### Calculated transverse speed of sound and band gap of crystals of space group Cm that contain phosphorus

The table below lists the transverse speed of sound and band gap of 6 crystals of space group Cm that contain phosphorus, calculated with PBEsol in VASP 6.6.1.

```
crystal    transverse speed of sound (km/s)  band gap (eV)
AlGa2SbP2                               3.1          0.726
GaSb3P4                                 2.3          0.000
Al2GaAs2P                               3.3          1.307
Al6As5P                                 3.4          1.325
In3SbAsP                                2.2          0.000
ScAlInBP4                               3.1          0.000
```

The 3 crystals that contain antimony have a mean band gap of 0.242 eV, the others one of 0.877 eV. Compare the band gap and transverse speed of sound columns: a larger band gap tends to go with a higher transverse speed of sound. Band gaps from PBEsol usually fall short of measured values.